For 9 barium-doped crystals that contain oxygen, we calculated the maximum atomic spin moment, maximum gap near the Fermi level and change in volume per atom with r2SCAN, using the unnamed plane-wave code. The results are collected in the following table.

| crystal | crystal structure | defect | max. spin moment of an atom (μB) | max. gap near the Fermi level (eV) | change in volume (%) |
|---|---|---|---|---|---|
| HfSiO4 | I4_1/amd | Ba-doped, cell of 48 atoms | 0.2 | 5.3 | 4.3 |
| Y2Si2O7 | P2_1/m | Ba-doped, cell of 44 atoms | 0.3 | 5.1 | 2.8 |
| Y2O3 | Ia-3 | Ba-doped, cell of 40 atoms | 0.1 | 4.5 | 2.6 |
| LaYO3 | R32 | Ba-doped, cell of 30 atoms | 0.1 | 4.4 | 2.8 |
| YTaO4 | C2/c | Ba-doped, cell of 24 atoms | 0.4 | 3.6 | 6.4 |
| LaTaO4 | Cmc2_1 | Ba-doped, cell of 24 atoms | 0.5 | 3.4 | 1.9 |
| SrTiO3 | I4/mcm | Ba-doped, cell of 40 atoms | 0.3 | 1.6 | 7.0 |
| LiLa2FeO6 | R-3 | Ba-doped, cell of 40 atoms | 2.4 | 1.2 | 1.0 |
| KPd2O3 | R-3m | Ba-doped, cell of 48 atoms | 0.5 | 0.4 | 0.5 |

- Crystals with a larger maximum atomic spin moment mostly have a smaller maximum gap near the Fermi level.
- An exception: Ba-doped Y2Si2O7 has a maximum atomic spin moment of 0.3 μB and Ba-doped LaYO3 one of 0.1 μB, so the maximum atomic spin moment of Ba-doped Y2Si2O7 is larger. Even so, the maximum gap near the Fermi level of Ba-doped Y2Si2O7 (5.1 eV) is larger than that of Ba-doped LaYO3 (4.4 eV).
- Averaged over the 3 crystals that contain lanthanum, the maximum atomic spin moment is 1.0 μB. For the remaining crystals the mean is 0.3 μB.